### Crystals that contain chlorine and their minimum optical phonon frequency, band gap and Poisson's ratio

We calculated the minimum optical phonon frequency, band gap and Poisson's ratio of 14 crystals that contain chlorine with PBEsol, using VASP, and collected the results in the table.

\begin{tabular}{lrrr}
\hline
crystal & min. optical phonon at Γ (cm⁻¹) & band gap (eV) & Poisson's ratio \\
\hline
SrHCl (P6\_3/mmc) & 82.8 & 3.43 & 0.2256 \\
Sc3C2Cl (P-3m1) & 109.0 & 0.38 & 0.2266 \\
Li4BrCl3 (C2/m) & 93.2 & 5.47 & 0.2283 \\
Cs3RbCl4 (Im-3m) & 31.5 & 4.96 & 0.2562 \\
K2PtCl4 (P4/mmm) & 80.5 & 1.82 & 0.2577 \\
Cs2PtCl6 (Fm-3m) & 49.2 & 1.96 & 0.2583 \\
K2Na3Cl5 (I4/mmm) & 32.4 & 4.81 & 0.2659 \\
CsZnCl3 (cubic perovskite) & 38.9 & 1.39 & 0.2741 \\
K4Br3Cl (Im-3m) & 34.1 & 4.14 & 0.2772 \\
Cs2LiBiCl6 (Fm-3m) & 25.3 & 3.54 & 0.2814 \\
Li2AgCl3 (Immm) & 44.8 & 2.50 & 0.3301 \\
BaPCl (Cc) & 60.0 & 0.62 & 0.3457 \\
BaNa4S2Cl2 (P4/mmm) & -30.0 & 2.22 & 0.3520 \\
KICl2 (R-3m) & 18.7 & 2.10 & 0.3572 \\
\hline
\end{tabular}

Sc3C2Cl has the highest minimum optical phonon frequency, 109.0 cm⁻¹, and BaNa4S2Cl2 the lowest, -30.0 cm⁻¹. There is a clear tendency in the table. Crystals whose Poisson's ratio is higher usually have a minimum optical phonon frequency that is lower.

An exception is BaPCl: its Poisson's ratio is higher than that of Cs3RbCl4 (0.3457 against 0.2562), yet its minimum optical phonon frequency is higher (60.0 cm⁻¹ against 31.5 cm⁻¹). Take one more pair, Li2AgCl3 and K2Na3Cl5. The Poisson's ratio is 0.3301 for Li2AgCl3 and 0.2659 for K2Na3Cl5, so Li2AgCl3 has the higher Poisson's ratio. Still, the minimum optical phonon frequency of Li2AgCl3 (44.8 cm⁻¹) is higher than that of K2Na3Cl5 (32.4 cm⁻¹). With PBEsol, calculated band gaps tend to come out smaller than measured ones. A negative value in this phonon table marks an imaginary frequency, and an imaginary frequency means the structure is unstable in this form.